Computed formation energy, volume per atom and density in crystals of four elements

In this table you will find 15 crystals of four elements. I computed their formation energy, volume per atom and density with PBEsol, running GPAW. I have included the mean atomic mass, but it was not calculated in the same sense as the other columns. It comes from the formula alone.

```
crystal               formation energy (eV/atom)  volume per atom (Å³)  density (g/cm³)  mean atomic mass (u)
MgZnBiI (P3m1)                           -0.1704                  35.5              5.0                106.39
In3CuP2Te2 (P-4m2)                       -0.2154                  27.3              5.5                 90.64
Cs2LiInCl6 (R-3m)                        -1.7450                  27.3              3.7                 60.03
BaLaAl2Si2 (P6/mmm)                      -0.4038                  25.1              4.3                 64.40
NiAuSnSb (P3m1)                          -0.2488                  19.5             10.5                124.03
Zr2NbVSi4 (Pmm2)                         -0.4560                  15.9              5.7                 54.83
In2NiCu2Au (P3m1)                        -0.0795                  15.1             11.2                102.07
Si5Ge2PbC4 (R3)                           0.3644                  14.7              5.1                 45.08
HfSnPb2O6 (Pmm2)                         -2.0087                  13.9              9.6                 80.76
TaCoRhRu (Pmmm)                          -0.3340                  13.5             13.7                110.97
KLaSn2O6 (P4/mmm)                        -2.2169                  13.3              6.4                 51.14
PtSi5SnC5 (P3m1)                          0.0246                  12.3              5.8                 42.86
Hf3Ti3Al6C10 (P-3m1)                     -0.5454                  11.2              6.5                 43.69
Ti2TaVC4 (C2/m)                          -0.7614                   9.9              7.8                 46.96
NaAgB2C2 (P-3m1)                          0.1962                   9.6              5.1                 29.42
```

On the whole, crystals with a larger volume per atom also have a higher mean atomic mass, though the rule is not strict. Not every pair fits. For Cs2LiInCl6 and TaCoRhRu the volume per atom is 27.3 Å³ and 13.5 Å³, the mean atomic mass 60.03 u and 110.97 u, so Cs2LiInCl6 has the lower mean atomic mass in spite of its larger volume per atom. The 5 crystals that contain carbon have a mean volume per atom of 11.5 Å³, the others one of 20.6 Å³.